Computed maximum shift of a host atom, defect formation energy and outward shift of the neighbours for point defects in crystals that contain mercury

All entries in the table come from PET-OMAD-S calculations in UPET 0.3.1 and give the maximum shift of a host atom, defect formation energy and outward shift of the neighbours of 7 point defects in crystals that contain mercury.

| crystal | crystal structure | defect | max. shift of a host atom (Å) | defect formation energy (eV) | mean outward shift of neighbours (Å) |
|---|---|---|---|---|---|
| HgSiSeC | – | Se-on-Si antisite, sheet, cell of 36 atoms | 0.71 | -1.57 | 0.193 |
| Zn3CdHg3Te7 | R3m | Hg-on-Zn antisite (site 2 of 3), cell of 42 atoms | 0.18 | 0.45 | 0.148 |
| HgSe | P3_121 | Hg vacancy, cell of 23 atoms | 0.29 | 1.44 | 0.135 |
| MgZnCdHgTe4 | I-4 | Cd-on-Mg antisite, cell of 32 atoms | 0.02 | 0.85 | 0.023 |
| ZnCdHgTe3 | Imm2 | Zn-on-Cd antisite, cell of 30 atoms | 0.16 | -0.02 | -0.143 |
| MgCdHgTe3 | Imm2 | Te vacancy (next to 2 Cd and 2 Mg), cell of 29 atoms | 0.91 | 2.62 | -0.203 |
| Al3InHg2Se8 | C2 | Se vacancy (site 1 of 4), cell of 27 atoms | 1.45 | 2.21 | -0.322 |

The largest outward shift of the neighbours in the table belongs to the Se-on-Si antisite in HgSiSeC (0.193 Å), the smallest outward shift of the neighbours to the Se vacancy in Al3InHg2Se8 (-0.322 Å). A larger outward shift of the neighbours mostly goes with a lower defect formation energy, though not in every case. The Hg vacancy in HgSe runs against this trend: its outward shift of the neighbours is larger than that of the Zn-on-Cd antisite in ZnCdHgTe3 (0.135 Å against -0.143 Å), yet its defect formation energy is higher (1.44 eV against -0.02 eV).

All defects are treated as neutral. Their energies are given for exchange of atoms with the pure elements.